This entry holds the substitution energy and distance to the site's neighbours of 11 point defects in crystals that contain titanium, as calculated with PET-OMat-S in UPET.

```
crystal      crystal structure                      defect  substitution energy (eV)  mean distance to neighbours (Å)
Ti2VN3                  I4/mmm  Fe-doped, cell of 30 atoms                     2.015                            2.139
HfTi2CN2                 P-3m1   W-doped, cell of 24 atoms                     2.451                            2.199
TiNbC2                    R-3m  Mo-doped, cell of 28 atoms                     1.854                            2.202
La2TiPbO6                  R-3  Bi-doped, cell of 40 atoms                     7.093                            2.236
ZrHf3Ti2N6                C2/m  Nb-doped, cell of 24 atoms                     1.390                            2.272
Ti3IrSi4                    Pm  Zn-doped, cell of 32 atoms                     0.692                            2.605
TiPt3               Cu3Au type  Co-doped, cell of 32 atoms                     0.537                            2.734
Ti3CoCuRu                 P4mm   V-doped, cell of 24 atoms                     0.850                            2.781
Ti2Ga                 P6_3/mmc  Sn-doped, cell of 36 atoms                     0.329                            2.885
Ti4Si7Ge                    C2  Zr-doped, cell of 24 atoms                     0.184                            2.912
Ti3Ta3Al2C4               P3m1  Ga-doped, cell of 48 atoms                     0.051                            2.989
```

Of all entries, Ga-doped Ti3Ta3Al2C4 shows the largest distance to the site's neighbours (2.989 Å) and Fe-doped Ti2VN3 the smallest (2.139 Å). In most pairs of crystals, the one with the higher substitution energy has the smaller distance to the site's neighbours. Bi-doped La2TiPbO6 and Fe-doped Ti2VN3 go against this tendency. Bi-doped La2TiPbO6 has the higher substitution energy (7.093 eV against 2.015 eV), yet its distance to the site's neighbours is larger (2.236 Å against 2.139 Å). Taking the 3 crystals that contain nitrogen separately, their mean distance to the site's neighbours comes to 2.203 Å, while the others average 2.668 Å.